For 10 crystals of space group P-6m2, the table gives the Debye temperature and elastic constant C13 calculated with PBEsol in VASP 6.6.1.

| crystal | elastic Debye temperature (K) | C13 (GPa) |
|---|---|---|
| NbMo3N4 | 781 | 222.97 |
| Ti4AlSiN2 | 731 | 115.63 |
| TaMoN2 | 613 | 219.58 |
| HfTiN2 | 603 | 131.72 |
| Ta4NbC5 | 485 | 152.90 |
| CuRu3 | 478 | 158.51 |
| Ni7Si4 | 474 | 108.24 |
| Al2CuPt | 329 | 115.09 |
| Al3Pt | 273 | 90.15 |
| BaAlPb | 202 | 17.85 |

With 781 K, NbMo3N4 has the highest Debye temperature listed, while BaAlPb has the lowest at 202 K. In most cases, the crystals whose elastic constant C13 is higher also have a higher Debye temperature. Compared with Ti4AlSiN2, CuRu3 has the higher elastic constant C13 (158.51 GPa against 115.63 GPa), yet its Debye temperature, at 478 K against 731 K, is lower.